**Overview of the calculated volume per atom and Grüneisen parameter of crystals that contain nickel**

The table reports volume per atom and Grüneisen parameter for 6 crystals that contain nickel. These values were not measured but calculated, with PBEsol in VASP.

```
crystal	structure	volume per atom (Å³)	Grüneisen parameter at 300 K
TiNiSn	half-Heusler	16.840	1.554
HfNiSi	Pnma	14.230	1.690
NiMo3	Cu3Au type	14.043	2.086
Ni4Si5Ge3	P-43m	13.887	1.725
TiNiRuSi2	I-4m2	13.700	1.799
AlGaNi2	Heusler	11.771	2.173
```

The largest volume per atom in the table is found for TiNiSn (16.840 Å³), and the smallest volume per atom for AlGaNi2 (11.771 Å³). Across the table, a larger Grüneisen parameter mostly coincides with a smaller volume per atom. One deviation is seen for NiMo3 compared with Ni4Si5Ge3: the Grüneisen parameter is larger for NiMo3 (2.086) than for Ni4Si5Ge3 (1.725), whereas the volume per atom of NiMo3 (14.043 Å³) is larger than that of Ni4Si5Ge3 (13.887 Å³).